The table lists the Young's modulus, mean nearest-neighbour distance and bulk modulus of 12 crystals that contain fluorine, calculated with PBE+D3(BJ) in VASP 6.6.1.

```
crystal,structure,Young's modulus (GPa),mean nearest-neighbour distance (Å),bulk modulus (GPa)
KMgF3,cubic perovskite,116.81,2.17,72.6
NaMgF3,cubic perovskite,113.56,2.12,75.5
MgF2,R-3m,80.61,2.02,47.9
Cs2NaGaF6,Fm-3m,50.05,2.23,39.2
TaF5,I4/m,44.40,1.91,24.9
BiF5,I4/m,36.53,2.03,21.4
Cs2GaTlF6,Fm-3m,36.26,2.28,36.9
CuAuO4F2,C2,35.93,1.63,32.2
BiAsF10,P4/m,34.02,1.90,20.0
CsF,CsCl type,24.70,3.17,27.3
TaPF8,Cmmm,16.65,1.85,12.8
ZrHfCl4F4,P2,14.43,2.14,10.1
```

Of all entries, the bulk modulus of NaMgF3 was highest (75.5 GPa), and that of ZrHfCl4F4 was lowest (10.1 GPa). Crystals with a higher Young's modulus mostly had a higher bulk modulus as well. One exception was TaF5: its Young's modulus was higher than that of Cs2GaTlF6 (44.40 GPa against 36.26 GPa), yet its bulk modulus was lower (24.9 GPa against 36.9 GPa). BiF5 and CuAuO4F2 formed a further exception: BiF5 had the higher Young's modulus of the two (36.53 GPa against 35.93 GPa), yet its bulk modulus of 21.4 GPa was lower than the 32.2 GPa of CuAuO4F2. The 3 crystals that contain magnesium had a mean bulk modulus of 65.3 GPa, the others one of 25.0 GPa.